### Calculated maximum gap near the Fermi level and maximum atomic spin moment of point defects in crystals that contain barium

Using PBE as implemented in CP2K, the maximum gap near the Fermi level and maximum atomic spin moment of 8 point defects in crystals that contain barium were calculated. The results are shown below. Before these calculations, the structures were relaxed with r2SCAN.

| crystal | crystal structure | defect | max. gap near the Fermi level (eV) | max. spin moment of an atom (μB) |
|---|---|---|---|---|
| BaTiO3 | Pm | O vacancy (next to 1 Ti), cell of 29 atoms | 2.06 | 0.000 |
| BaClF | P4/nmm | Ba vacancy, cell of 23 atoms | 6.14 | 0.000 |
| BaI2 | P-62m | Ba vacancy (site 1 of 2), cell of 26 atoms | 2.90 | 0.269 |
| BaSnP2O8 | C2/m | 12.5% Si | 3.74 | 0.633 |
| BaSr2Ti3O9 | P-3m1 | Ti vacancy (site 1 of 2), cell of 29 atoms | 1.27 | 0.679 |
| BaSi6N8 | Imm2 | 12.5% C | 2.36 | 0.679 |
| Ba2HfTiO6 | Fm-3m | V-doped, cell of 40 atoms | 1.54 | 1.020 |
| BaSrHf2O6 | Cmmm | 25% Fe | 0.90 | 3.868 |

In general, the maximum gap near the Fermi level tends to be smaller where the maximum atomic spin moment is larger, though not in every case. For BaSnP2O8 with 12.5% Si (maximum atomic spin moment 0.633 μB, maximum gap near the Fermi level 3.74 eV) and the O vacancy in BaTiO3 (maximum atomic spin moment 0.000 μB, maximum gap near the Fermi level 2.06 eV), the tendency fails: the larger maximum atomic spin moment belongs to BaSnP2O8 with 12.5% Si, yet its maximum gap near the Fermi level is larger.